The table below lists 11 point defects in crystals that contain magnesium with their distance to the site's neighbours, substitution energy and change in volume per atom, all calculated with PET-OMat-S in UPET.

<table>
<tr><th>crystal</th><th>crystal structure</th><th>defect</th><th>mean distance to neighbours (Å)</th><th>substitution energy (eV)</th><th>change in volume (%)</th></tr>
<tr><td>MgTa2O6</td><td>P4_2/mnm</td><td>Ru-doped, cell of 36 atoms</td><td>1.9741</td><td>7.385</td><td>-0.698</td></tr>
<tr><td>MgTiO3</td><td>R3c</td><td>Sb-doped, cell of 40 atoms</td><td>1.9774</td><td>5.276</td><td>0.570</td></tr>
<tr><td>Mg2SiSnN4</td><td>I-4</td><td>Sb-doped, +3% biaxial strain in the (001) plane, cell of 32 atoms</td><td>2.0155</td><td>4.308</td><td>3.446</td></tr>
<tr><td>MgZnCd2S2O2</td><td>Amm2</td><td>P-doped, cell of 32 atoms</td><td>2.2943</td><td>1.969</td><td>0.121</td></tr>
<tr><td>MgSe</td><td>zinc blende</td><td>Cd-doped, cell of 54 atoms</td><td>2.6758</td><td>1.258</td><td>0.355</td></tr>
<tr><td>Mg2ZnCdS4</td><td>R3m</td><td>Br-doped, cell of 32 atoms</td><td>2.7089</td><td>0.776</td><td>1.465</td></tr>
<tr><td>MgZnTe2</td><td>R3m</td><td>Al-doped, cell of 32 atoms</td><td>2.7101</td><td>0.672</td><td>0.830</td></tr>
<tr><td>LaMg3</td><td>Fm-3m</td><td>Ca-doped, cell of 32 atoms</td><td>3.1925</td><td>0.363</td><td>-0.138</td></tr>
<tr><td>Mg4InSb</td><td>R-3m</td><td>Ge-doped, cell of 24 atoms</td><td>2.8638</td><td>0.137</td><td>-2.596</td></tr>
<tr><td>MgMn</td><td>CsCl type</td><td>Zn-doped, cell of 32 atoms</td><td>2.8075</td><td>-0.747</td><td>0.370</td></tr>
<tr><td>MgSnO3</td><td>R-3</td><td>Ta-doped, cell of 40 atoms</td><td>2.0309</td><td>-3.506</td><td>-0.574</td></tr>
</table>

There is a general tendency for the distance to the site's neighbours to be smaller in crystals whose substitution energy is higher. Not every pair follows this. Although Al-doped MgZnTe2 has a higher substitution energy than Ta-doped MgSnO3 (0.672 eV against -3.506 eV), its distance to the site's neighbours is larger (2.7101 Å against 2.0309 Å). For the distance to the site's neighbours, the two extremes are Ca-doped LaMg3, at 3.1925 Å, and Ru-doped MgTa2O6, at 1.9741 Å. For the 4 crystals that contain oxygen, the mean distance to the site's neighbours comes to 2.0692 Å. The remaining crystals average 2.7106 Å.

The defects are neutral, and their energies refer to atoms exchanged with the pure elements.